Sulfur-doped crystals: change in volume per atom, substitution energy, maximum gap near the Fermi level and distance to the site's neighbours

For 10 sulfur-doped crystals, change in volume per atom, substitution energy, maximum gap near the Fermi level and distance to the site's neighbours were calculated with PBEsol in VASP 6.6.1 and are tabulated below.

```
crystal   crystal structure                                                               defect  change in volume (%)  substitution energy (eV)  max. gap near the Fermi level (eV)  mean distance to neighbours (Å)
NaCl                   Immm  S-doped, +0.75% biaxial strain in the (110) plane, cell of 32 atoms                  1.00                       3.5                                3.60                           2.8551
GaInP2                P-4m2                                            S-doped, cell of 32 atoms                  0.93                       0.3                                0.76                           2.5396
ZrHfO4                   Pc                                            S-doped, cell of 24 atoms                  1.49                       4.7                                3.22                           2.4493
YScAl2N4               R-3m                                            S-doped, cell of 32 atoms                  3.07                       1.9                                0.37                           2.4110
FeSe2                  Pnnm                                            S-doped, cell of 24 atoms                 -1.14                      -0.2                                0.32                           2.3274
BaWO4                I4_1/a                                            S-doped, cell of 24 atoms                  4.33                       3.1                                3.32                           2.1884
Cs2PdBr4             P4/mmm                                            S-doped, cell of 28 atoms                 -0.69                       2.1                                0.74                           2.1872
AlCuO2             P6_3/mmc                                            S-doped, cell of 32 atoms                  4.49                       4.7                                1.90                           2.1585
BN                 wurtzite                                            S-doped, cell of 36 atoms                  4.18                       8.3                                3.97                           1.8014
NaNO2                  Imm2                                            S-doped, cell of 32 atoms                  1.56                      -1.5                                1.34                           1.5188
```

S-doped BN has the largest maximum gap near the Fermi level (3.97 eV), S-doped FeSe2 the smallest (0.32 eV). Maximum gap near the Fermi level and substitution energy tend to increase together across the table. Counter to this, the substitution energy of S-doped NaNO2 (-1.5 eV) is lower than that of S-doped YScAl2N4 (1.9 eV), although S-doped NaNO2 has the larger maximum gap near the Fermi level (1.34 eV against 0.37 eV). Only neutral defects are considered, with atoms exchanged with the pure elements.